## A look at shear modulus, elastic constant C12, transverse speed of sound and elastic constant C11 in crystals of space group P4/nmm

Collected below are 7 crystals of space group P4/nmm and their shear modulus, elastic constant C12, transverse speed of sound and elastic constant C11, each value the result of a PET-OMat-S calculation in UPET 0.3.1.

```
crystal    shear modulus (GPa)  C12 (GPa)  transverse speed of sound (km/s)  C11 (GPa)
NaHgSb                       6       16.2                             0.985      30.83
ThAsTe                      37       44.8                             2.060     119.96
HfCoNiSi2                   84      127.0                             3.103     263.44
LiBeAs                      41       13.9                             3.443     158.93
CaClF                       24       32.0                             2.827      95.67
YMnAl                       30       31.2                             2.544     105.91
ThAl2Au2                    49       72.5                             2.103     174.56
```

Sorted by elastic constant C11, the crystals fall in exactly the same order as when sorted by shear modulus, without a single exception. Looking at shear modulus alone, HfCoNiSi2 leads with 84 GPa, and NaHgSb trails with 6 GPa.